# Point defects in crystals that contain oxygen: gap between filled and empty levels, change in volume per atom and distance to the site's neighbours

This section looks at 8 point defects in crystals that contain oxygen. For each of them, the gap between filled and empty levels, change in volume per atom and distance to the site's neighbours were calculated with r2SCAN+D3(BJ), using the unnamed plane-wave code.

```json
[
  {"crystal": "TiO2", "crystal structure": "P4_2/mnm", "defect": "Rh-doped, cell of 48 atoms", "gap between filled and empty levels (eV)": 0.197, "change in volume (%)": 0.20, "mean distance to neighbours (Å)": 1.98},
  {"crystal": "ZrO2", "crystal structure": "P2_1/c", "defect": "Ru-doped, cell of 24 atoms", "gap between filled and empty levels (eV)": 0.543, "change in volume (%)": -0.57, "mean distance to neighbours (Å)": 2.14},
  {"crystal": "LiTaO3", "crystal structure": "R3c", "defect": "7.14% Te", "gap between filled and empty levels (eV)": 0.498, "change in volume (%)": 0.30, "mean distance to neighbours (Å)": 2.04},
  {"crystal": "Ta2O5", "crystal structure": "C2/c", "defect": "12.5% Ir", "gap between filled and empty levels (eV)": 0.322, "change in volume (%)": -0.76, "mean distance to neighbours (Å)": 1.96},
  {"crystal": "Ga3InCu4O8", "crystal structure": "P2/m", "defect": "Zn-doped, cell of 32 atoms", "gap between filled and empty levels (eV)": 0.000, "change in volume (%)": 1.23, "mean distance to neighbours (Å)": 1.92},
  {"crystal": "Ba2ZrTiO6", "crystal structure": "Fm-3m", "defect": "F-doped, cell of 40 atoms", "gap between filled and empty levels (eV)": 0.000, "change in volume (%)": 0.58, "mean distance to neighbours (Å)": 2.16},
  {"crystal": "Ba2ScTaO6", "crystal structure": "P4/mmm", "defect": "Cl-doped, cell of 40 atoms", "gap between filled and empty levels (eV)": 0.000, "change in volume (%)": 2.69, "mean distance to neighbours (Å)": 2.42},
  {"crystal": "BaZn2O3", "crystal structure": "Immm", "defect": "25% In", "gap between filled and empty levels (eV)": 0.000, "change in volume (%)": 7.24, "mean distance to neighbours (Å)": 2.19}
]
```

The change in volume per atom and the gap between filled and empty levels tend to move in opposite directions, so a larger change in volume per atom usually comes with a smaller gap between filled and empty levels. An exception is Ru-doped ZrO2: its change in volume per atom is larger than that of Ta2O5 with 12.5% Ir (-0.57 % against -0.76 %), yet its gap between filled and empty levels is larger (0.543 eV against 0.322 eV). For the crystals that contain barium, 3 in total, the mean gap between filled and empty levels is 0.000 eV. For the rest it is 0.312 eV.